**Values of Fermi velocity and density of states near the Fermi level for crystals that contain niobium**

Values of Fermi velocity and density of states near the Fermi level are given for 7 crystals that contain niobium. They were obtained from PBE calculations run in Elk 10.4.9. The geometries were taken from a prior relaxation with LDA.

```
crystal	structure	mean Fermi velocity (×10⁵ m/s)	DOS within 0.2 eV of the Fermi level (states/eV per atom)
NbN	zinc blende	3.77	0.668
NbSi2	I4/mmm	6.73	0.312
Nb2WMo	P2/m	6.82	0.575
NbC	rock salt	8.27	0.356
NbAs	rock salt	5.50	0.855
NbMo	Cmmm	8.12	0.588
NbRu	CsCl type	3.41	1.471
```

Crystals with a higher Fermi velocity tend to have a lower density of states near the Fermi level. Counter to this, NbMo combines a higher Fermi velocity than NbSi2 (8.12 ×10⁵ m/s against 6.73 ×10⁵ m/s) with a higher density of states near the Fermi level (0.588 states/eV per atom against 0.312 states/eV per atom). The Fermi velocity is highest for NbC and lowest for NbRu, at 8.27 ×10⁵ m/s and 3.41 ×10⁵ m/s respectively.